**Computed refractive index, minimum direct gap and maximum zone-centre phonon frequency without LO shift for crystals that contain cadmium**

This brief covers 7 crystals that contain cadmium. Their refractive index, minimum direct gap and maximum zone-centre phonon frequency without LO shift, as listed in the table, were calculated with PBEsol in Quantum ESPRESSO 7.5.

| crystal | long-wavelength refractive index | minimum direct gap (eV) | max. phonon at Γ, no LO shift (cm⁻¹) |
|---|---|---|---|
| Zn2CdS3 (P3m1) | 2.506 | 1.394 | 339.9 |
| CsCdCl3 (cubic perovskite) | 1.896 | 2.245 | 234.4 |
| Cd2As2O7 (C2/m) | 1.982 | 1.981 | 901.3 |
| ZnCdF4 (Cmmm) | 1.624 | 2.879 | 484.4 |
| CdF2 (P3_121) | 1.776 | 2.101 | 395.6 |
| MgCd2S3 (P3m1) | 2.349 | 1.467 | 353.2 |
| MgCd2F6 (P-3m1) | 1.635 | 3.745 | 441.7 |

In general, the minimum direct gap is smaller where the refractive index is higher, although the trend is not strict. The tendency does not hold for CsCdCl3 and CdF2. Although CsCdCl3 has a higher refractive index (1.896, against 1.776 for CdF2), its minimum direct gap of 2.245 eV is larger than the 2.101 eV of CdF2.